I calculated the band gaps of 12 crystals that contain selenium with DD-r2SCANH in VASP 6.6.1 and list the results in the table below. All structures were relaxed with HSE06 prior to the calculations reported here. Unlike the other columns, the mean atomic mass requires no calculation and is derived from the formula alone.

| crystal | structure | mean atomic mass (u) | band gap (eV) |
|---|---|---|---|
| AlAuSe2 | I-42d | 95.5 | 1.270 |
| Sn4Se7S | R3m | 88.3 | 1.348 |
| Sn4Se5S3 | Cm | 80.5 | 1.441 |
| Mg3Hg2Se5 | I-4m2 | 86.9 | 1.601 |
| Cd4TeSeS2 | I-4 | 90.0 | 1.839 |
| Al2GeSe | I-42d | 51.4 | 1.931 |
| Cd2SeS | I-42d | 84.0 | 1.977 |
| Al2CuAsSe2 | I-4m2 | 58.4 | 2.044 |
| MgCdSe2 | P-4m2 | 73.7 | 3.066 |
| Mg3CdSe4 | P-43m | 62.7 | 3.749 |
| MgSe | zinc blende | 51.6 | 4.556 |
| Mg2SeS | P-4m2 | 39.9 | 4.734 |

Crystals with a larger band gap tend to have a lower mean atomic mass. An exception is found for MgCdSe2 and Al2GeSe: the band gap of MgCdSe2 is larger (3.066 eV against 1.931 eV), yet its mean atomic mass is higher (73.7 u against 51.4 u). The tendency fails as well for Cd4TeSeS2 against Sn4Se5S3: the band gap is larger for Cd4TeSeS2 (1.839 eV vs. 1.441 eV), but the mean atomic mass of Cd4TeSeS2 is higher (90.0 u vs. 80.5 u). I find the largest band gap for Mg2SeS and the smallest for AlAuSe2, at 4.734 eV and 1.270 eV respectively.